Calculations with vdW-DF-C09, run in SIESTA 5.4.2, provide the densities of states near the Fermi level of the 17 crystals of three elements below. Before these calculations, a relaxation with PBEsol fixed the crystal structures. The mean atomic mass does not come from the calculations. It follows from the formula.

| crystal | structure | mean atomic mass (u) | DOS within 0.2 eV of the Fermi level (states/eV per atom) |
|---|---|---|---|
| MnNi5Pt2 | Cmmm | 92.32 | 1.42 |
| MgAuPd6 | P4/mmm | 107.47 | 0.99 |
| Ti2CuRu | P4/mmm | 65.09 | 0.95 |
| KCoSe2 | C2/c | 63.99 | 0.90 |
| CuPtMo6 | Pm-3 | 104.29 | 0.84 |
| TiAl2Ni | Pmc2_1 | 40.13 | 0.76 |
| AlRu2Mo3 | P4/mmm | 86.16 | 0.74 |
| Al4CuRu | I422 | 45.42 | 0.49 |
| NiBiO3 | R3c | 63.13 | 0.49 |
| LaFeO3 | cubic perovskite | 48.55 | 0.48 |
| Mn4Al5Co | P4/mmm | 41.36 | 0.48 |
| YAlGa | Cmcm | 61.87 | 0.47 |
| Ti2GeC | P6_3/mmc | 45.09 | 0.39 |
| In4AuPd3 | P3m1 | 121.94 | 0.36 |
| In4Cu3Au | P3m1 | 105.86 | 0.35 |
| YAlSi | Cmcm | 47.99 | 0.28 |
| Pt2SiGe | Pmma | 122.72 | 0.17 |

No crystal here exceeds MnNi5Pt2 in density of states near the Fermi level (1.42 states/eV per atom), and none falls below Pt2SiGe (0.17 states/eV per atom). Knowing the density of states near the Fermi level of a crystal here says little about its mean atomic mass.